Values of elastic constant C44, minimum optical phonon frequency and elastic constant C12 for 12 crystals that contain nitrogen are given below. They were calculated with UPET at the PET-OMAD-S level. Mean atomic masses are given from the formula and are not calculation results.

```
crystal             C44 (GPa)  mean atomic mass (u)  min. optical phonon at Γ (cm⁻¹)  C12 (GPa)
Ta3WN4 (P-3m1)            228                 97.84                               92      201.7
Ti2VCN2 (I4mm)            139                 31.12                              193      200.0
Al2InB3N6 (P3m1)          105                 23.77                               83      177.6
Ta3VN4 (P-6m2)            188                 81.23                               95      174.0
TaNb4CN4 (P-6m2)          165                 62.06                               88      168.1
SiGe4SnN8 (R3m)           132                 39.24                              152      141.3
LaSc2N3 (P-3m1)            97                 45.14                               49      109.7
ScInN2 (P-3m1)            103                 46.95                               77      105.8
Sc3NbN4 (Pm-3m)           160                 35.48                              227       94.5
YGa2N3 (I-4m2)             13                 45.06                              120       65.8
AlGa2In2N5 (I-4m2)        100                 46.61                               84       63.4
RbN2 (I4/mmm)               3                 37.83                              143       15.9
```

- For Ta3WN4 the elastic constant C12 is 201.7 GPa, the highest value here. For RbN2 it is 15.9 GPa, the lowest value.
- A higher elastic constant C12 tends to go with a higher elastic constant C44. This is a tendency, not a strict rule.
- The tendency does not hold for Al2InB3N6 and Sc3NbN4. Here Al2InB3N6 has the higher elastic constant C12, 177.6 GPa against 94.5 GPa, but a lower elastic constant C44, 105 GPa against 160 GPa.
- Ti2VCN2 is another exception. It has the higher elastic constant C12 (200.0 GPa against 174.0 GPa for Ta3VN4), but its elastic constant C44 is lower: 139 GPa against 188 GPa.
- Of the crystals listed, 3 contain tantalum. Their mean elastic constant C12 is 181.3 GPa, against 108.2 GPa for the others.